The rows hold 13 crystals of space group Ccce. Their lattice parameter b and mean nearest-neighbour distance are calculated values, obtained with MACE-MPA-0 in MACE.

```
crystal	b (Å)	mean nearest-neighbour distance (Å)
Ag4Bi	15.2694	2.864
AuSb4	12.5765	2.887
AuPb4	12.4613	2.992
PdPb4	12.2439	2.916
In4Ag	12.1757	2.886
In4Pd	12.0783	2.805
In4Cu	11.9685	2.768
In4Ni	11.9264	2.708
NiSn4	11.7912	2.726
PtSn4	11.7342	2.829
Al4Pt	11.4994	2.540
AuGe4	11.3850	2.634
Al4Cu	10.6612	2.470
```

Mean nearest-neighbour distance and lattice parameter b go together, as a rule. A larger mean nearest-neighbour distance mostly comes with a larger lattice parameter b. Compare PdPb4 with Ag4Bi. The mean nearest-neighbour distance is 2.916 Å for PdPb4 and 2.864 Å for Ag4Bi. The lattice parameter b is 12.2439 Å and 15.2694 Å. So PdPb4 has the larger mean nearest-neighbour distance and yet the smaller lattice parameter b. The largest mean nearest-neighbour distance belongs to AuPb4 (2.992 Å), and the smallest mean nearest-neighbour distance to Al4Cu (2.470 Å).